### Calculated band gaps of crystals of two elements

Using VASP 6.6.1 at the SCAN level, we obtain the band gaps for 8 crystals of two elements. The table below summarizes them. Before these calculations, we relax the crystal structures with rev-vdW-DF2. Unlike the other columns, the mean atomic mass requires no calculation, since the formula determines it.

| crystal | band gap (eV) | mean atomic mass (u) |
|---|---|---|
| MoO3 (Pnma) | 2.03 | 35.99 |
| P2Te (P4/nmm) | 0.00 | 63.18 |
| GeSe (Pnma) | 0.78 | 75.80 |
| Bi4Se3 (R-3m) | 0.00 | 153.26 |
| FeTe2 (Pnnm) | 0.41 | 103.68 |
| MoS2 (R3m) | 0.99 | 53.36 |
| PdTe2 (Pa-3) | 0.00 | 120.54 |
| GeSe (zinc blende) | 0.00 | 75.80 |

Crystals with a larger band gap mostly have a lower mean atomic mass. FeTe2 and P2Te depart from the trend. With a band gap of 0.41 eV, FeTe2 exceeds P2Te (0.00 eV), yet the mean atomic mass of FeTe2, 103.68 u, is higher than that of P2Te, 63.18 u. The mean band gap is 0.14 eV among the 3 crystals that contain tellurium and 0.76 eV among the others.